**Crystals of two elements: volume per atom and density**

We calculate the volume per atom and density of 12 crystals of two elements with r2SCAN+rVV10, using the unnamed plane-wave code, and collect the values in the table below.

```
crystal             volume per atom (Å³)  density (g/cm³)
NbTe2 (C2/m)                       26.65              7.2
In3Se (Cu3Au type)                 26.00              6.8
CdF2 (P6_3mc)                      12.93              6.4
AlNi (CsCl type)                   11.66              6.1
V2O5 (C2/c)                        10.06              4.3
YCl (R-3m)                         27.71              3.7
Al2Ru (Pn-3m)                      25.02              3.4
MnCl2 (R-3m)                       22.59              3.1
CrCl3 (C2/m)                       22.18              3.0
MgO (P6_3mc)                       11.79              2.8
LiF (rock salt)                     7.84              2.7
K2S (antifluorite)                 33.20              1.8
```

The volume per atom ranges from 7.84 Å³ for LiF to 33.20 Å³ for K2S. Across the table, the volume per atom gives no clear indication of the density. The relation used here is simple: density is mean atomic mass over volume per atom, and the factor 1.6605 converts u per Å³ into g/cm³. Although AlNi and MgO share almost the same volume per atom (11.66 Å³ and 11.79 Å³), their density is clearly different, 6.1 g/cm³ and 2.8 g/cm³.